### Table of ionisation energy, mean nearest-neighbour distance and band gap for films with (001) faces

Here are 9 films with (001) faces. For each I give the ionisation energy, mean nearest-neighbour distance and band gap as I calculated them at the PBEsol level with GPAW.

\begin{tabular}{lrrrrr}
\hline
crystal & crystal structure & film & ionisation energy (eV) & mean nearest-neighbour distance (Å) & band gap (eV) \\
\hline
Ta2ZnO6(001) & C2 & 17.5 Å & 6.061 & 1.87 & 3.9 \\
SnF2(001) & P2\_12\_12\_1 & 8.2 Å & 5.775 & 2.07 & 3.6 \\
Mg3Zn2O5(001) & Immm & 22.5 Å & 4.314 & 2.08 & 1.4 \\
SiGe2Br(001) & – & 10 Å, H-capped, Br at the surface & 5.372 & 2.34 & 0.6 \\
SrF2(001) & Pnma & 11.1 Å & 7.263 & 2.41 & 6.2 \\
GaAs(001) & Pa-3 & 3.5 Å & 5.539 & 2.42 & 1.7 \\
Na3AlP2(001) & Ibam & 4.5 Å & 2.893 & 2.53 & 0.8 \\
PbSe(001) & rock salt & 9.3 Å & 4.438 & 2.96 & 0.6 \\
BaI2(001) & Pnma & 5.3 Å & 6.795 & 3.42 & 4.1 \\
\hline
\end{tabular}

Where the ionisation energy is higher, the band gap is mostly larger as well. I'd point out SiGe2Br(001) and Mg3Zn2O5(001) as a counterexample. SiGe2Br(001) has an ionisation energy of 5.372 eV and Mg3Zn2O5(001) one of 4.314 eV, while their band gaps are 0.6 eV and 1.4 eV, so the band gap of SiGe2Br(001) is smaller.